Using MACE with MACE-MPA-0, I calculated the maximum zone-centre phonon frequency without LO shift and transverse speed of sound of 13 crystals that contain iron, as listed below.

| crystal | structure | max. phonon at Γ, no LO shift (cm⁻¹) | transverse speed of sound (km/s) |
|---|---|---|---|
| FeCo2Pd2 | I4/mmm | 208.78 | 2.33 |
| Fe2CoNi | Pmmm | 222.92 | 2.46 |
| Fe3CoNiPt | Amm2 | 224.44 | 2.56 |
| MnFe7 | P-6m2 | 229.01 | 3.20 |
| FePdAs2Se2 | P2_1 | 231.39 | 2.82 |
| Fe2Ni6Pd3Pt | Pmm2 | 242.73 | 2.73 |
| MnFe3Ni5Pt3 | Pmmm | 255.30 | 2.78 |
| Fe7W | Im-3m | 260.96 | 2.97 |
| FeNi2Pt2 | R-3m | 268.08 | 2.16 |
| Li4FeCuO4 | P2/m | 536.81 | 3.49 |
| NdFe3B4 | Pm | 701.72 | 3.52 |
| Fe3NiB4 | Imm2 | 708.13 | 4.43 |
| CrFeB8 | P2/m | 839.05 | 6.74 |

Crystals with a higher transverse speed of sound mostly had a higher maximum zone-centre phonon frequency without LO shift as well. One exception was MnFe7: its transverse speed of sound was higher than that of FeNi2Pt2 (3.20 km/s against 2.16 km/s), yet its maximum zone-centre phonon frequency without LO shift was lower (229.01 cm⁻¹ against 268.08 cm⁻¹). The lowest maximum zone-centre phonon frequency without LO shift belonged to FeCo2Pd2 (208.78 cm⁻¹) and the highest maximum zone-centre phonon frequency without LO shift to CrFeB8 (839.05 cm⁻¹).